**Computed band gap, refractive index at 589 nm, median optical transition energy and extinction coefficient at 193 nm of crystals of three elements**

For 8 crystals of three elements we calculated the band gap, refractive index at 589 nm, median optical transition energy and extinction coefficient at 193 nm with WC in Elk 10.4.9, and the table collects the results. We took the structures as relaxed with HSE06 and did not relax them again.

| crystal | band gap (eV) | refractive index at 589 nm | median optical transition energy (eV) | extinction coefficient at 193 nm |
|---|---|---|---|---|
| Mg2ZnAs2 (P3m1) | 0.45 | 4.653 | 3.31 | 2.4 |
| MgSiAs2 (I-42d) | 1.12 | 4.458 | 3.87 | 2.5 |
| Mg3ZnS4 (P-43m) | 2.79 | 2.371 | 6.51 | 1.8 |
| CaHF (P4_222) | 3.25 | 1.839 | 8.16 | 1.1 |
| CaHF (P-43m) | 3.60 | 1.830 | 8.33 | 1.0 |
| CaHF (half-Heusler) | 4.54 | 1.771 | 8.34 | 0.5 |
| CaHF (P4/nmm) | 2.46 | 1.829 | 8.35 | 0.8 |
| LaAlO3 (cubic perovskite) | 3.46 | 2.284 | 8.69 | 0.6 |

In general, a higher extinction coefficient at 193 nm comes with a lower median optical transition energy in this table, with some exceptions. One pair that breaks the pattern is MgSiAs2 and Mg2ZnAs2. The extinction coefficient at 193 nm of MgSiAs2 is 2.5 and that of Mg2ZnAs2 is 2.4, yet the median optical transition energy of MgSiAs2, 3.87 eV, is higher than the 3.31 eV of Mg2ZnAs2.

Group the crystals into those that contain magnesium, 3 of them, and the others. The mean median optical transition energy is 4.56 eV for the first group and 8.37 eV for the second. Of all the crystals here, LaAlO3 has the highest median optical transition energy, at 8.69 eV, and Mg2ZnAs2 has the lowest, at 3.31 eV.